# Computed substitution energy, distance to the site's neighbours and change in volume per atom for nitrogen-doped crystals that contain oxygen

The substitution energy, distance to the site's neighbours and change in volume per atom of 10 nitrogen-doped crystals that contain oxygen were calculated with SevenNet-0 in SevenNet, and the results are collected in the following table.

| crystal | crystal structure | defect | substitution energy (eV) | mean distance to neighbours (Å) | change in volume (%) |
|---|---|---|---|---|---|
| MgO | rock salt | N-doped, cell of 32 atoms | 5.177 | 2.1285 | 1.07 |
| BaZrO3 | I4/mcm | N-doped, cell of 30 atoms | 5.132 | 2.1274 | 0.54 |
| Ta3NbO10 | Amm2 | N-doped, cell of 28 atoms | 4.920 | 2.0219 | 1.37 |
| Ba2LaTaCu2O8 | P4/mmm | N-doped, cell of 28 atoms | 4.820 | 1.9767 | -0.74 |
| TaAlO4 | C2/m | N-doped, cell of 36 atoms | 4.766 | 1.9699 | 0.58 |
| Zr2TiGeO8 | Pmmm | N-doped, cell of 36 atoms | 4.535 | 2.0772 | 0.62 |
| Cd2As2O7 | C2/m | N-doped, cell of 33 atoms | 4.006 | 1.7756 | 0.14 |
| Li5CuSO2 | P4/mmm | N-doped, cell of 36 atoms | 3.461 | 2.4500 | -4.86 |
| Ba2TiNbO6 | P4/mmm | N-doped, cell of 30 atoms | 2.983 | 1.9109 | 0.80 |
| Nb4O5 | P4_2/nmc | N-doped, cell of 36 atoms | 2.795 | 2.1534 | 0.03 |

The change in volume per atom shows no systematic dependence on the distance to the site's neighbours for these crystals. The distance to the site's neighbours ranges from 1.7756 Å for N-doped Cd2As2O7 to 2.4500 Å for N-doped Li5CuSO2.

Defect energies are for neutral defects, with atoms exchanged with the pure elements.